For 12 silicon-doped crystals that contain nitrogen, the distance to the site's neighbours, change in volume per atom and substitution energy were calculated with PBE using VASP 6.6.1, and the results are collected in the table below.

\begin{tabular}{lrrrrr}
\hline
crystal & crystal structure & defect & mean distance to neighbours (Å) & change in volume (\%) & substitution energy (eV) \\
\hline
AlGa4B3N8 & Pmm2 & Si-doped, cell of 32 atoms & 1.759 & -1.18 & 0.2 \\
Sc3GaN4 & Pmm2 & Si-doped, cell of 32 atoms & 2.008 & -0.47 & -0.5 \\
Al3Ga3PN5 & P3m1 & Si-doped, cell of 36 atoms & 1.799 & -0.35 & 0.5 \\
YAl4GaN6 & Cm & Si-doped, cell of 24 atoms & 1.834 & -0.31 & 2.6 \\
Ga4PN3 & P3m1 & Si-doped, cell of 32 atoms & 2.323 & -0.05 & 1.1 \\
Al2GaN3 & Cm & Si-doped, cell of 36 atoms & 1.789 & 0.05 & 0.8 \\
ScAlN2 & C2/m & Si-doped, cell of 24 atoms & 2.069 & 0.62 & 1.9 \\
AlGa2PN2 & Cm & Si-doped, cell of 24 atoms & 1.936 & 2.93 & 0.3 \\
TiHgN2 & P3m1 & Si-doped, cell of 36 atoms & 2.500 & 4.19 & 3.5 \\
ScN & rock salt & Si-doped, cell of 32 atoms & 2.456 & 4.32 & 6.8 \\
B2PN & Cm & Si-doped, cell of 32 atoms & 1.981 & 4.62 & 1.9 \\
AlN & wurtzite & Si-doped, cell of 36 atoms & 2.272 & 4.94 & 8.2 \\
\hline
\end{tabular}

The change in volume per atom ranges from -1.18 % for Si-doped AlGa4B3N8 to 4.94 % for Si-doped AlN. Crystals with a higher substitution energy generally have a larger change in volume per atom as well, although the trend is not without exceptions. Si-doped YAl4GaN6 and Si-doped AlGa2PN2 go against this tendency. Si-doped YAl4GaN6 has the higher substitution energy (2.6 eV against 0.3 eV), yet its change in volume per atom is smaller (-0.31 % against 2.93 %). The 7 crystals that contain gallium have a mean change in volume per atom of 0.09 %, compared with 3.74 % for the rest.

The energies below are for neutral defects, taking the pure elements as the source and sink of the exchanged atoms.